Here are substitution energy, distance to the site's neighbours and maximum gap near the Fermi level for 9 oxygen-doped crystals that contain nitrogen. None of these are measured. They were calculated with r2SCAN in the unnamed plane-wave code.

| crystal | crystal structure | defect | substitution energy (eV) | mean distance to neighbours (Å) | max. gap near the Fermi level (eV) |
|---|---|---|---|---|---|
| MnCN2 | R-3m | O-doped, cell of 32 atoms | 0.2 | 1.213 | 1.780 |
| Ca3LiMgB3N6 | R-3m | O-doped, cell of 28 atoms | -1.5 | 1.350 | 1.270 |
| MgZnSi2N4 | P2_1 | O-doped, cell of 32 atoms | 0.3 | 1.712 | 3.424 |
| Ge3N4 | P31c | O-doped, cell of 28 atoms | -0.1 | 1.913 | 2.124 |
| Ga3AlN4 | P3m1 | O-doped, cell of 32 atoms | -0.4 | 2.005 | 2.408 |
| Al4GaInN6 | Cm | O-doped, cell of 48 atoms | -0.5 | 2.008 | 2.536 |
| ScN | P6_3/mmc | O-doped, cell of 32 atoms | -2.6 | 2.217 | 0.998 |
| Sc2GaIn2N5 | R3m | O-doped, cell of 40 atoms | -2.4 | 2.314 | 1.452 |
| YSc3InN5 | R3m | O-doped, cell of 40 atoms | -3.0 | 2.323 | 0.894 |

O-doped MgZnSi2N4 has the highest substitution energy, at 0.3 eV. O-doped YSc3InN5 has the lowest, at -3.0 eV. There is a tendency here. A larger maximum gap near the Fermi level mostly means a higher substitution energy. O-doped Al4GaInN6 and O-doped MnCN2 are one exception. The maximum gap near the Fermi level of O-doped Al4GaInN6 is larger (2.536 eV against 1.780 eV). But its substitution energy is lower (-0.5 eV against 0.2 eV). 3 crystals here contain scandium. Their mean substitution energy is -2.7 eV. For the others, it is -0.3 eV. Two conventions apply. The defects are neutral, and atoms are exchanged with the pure elements.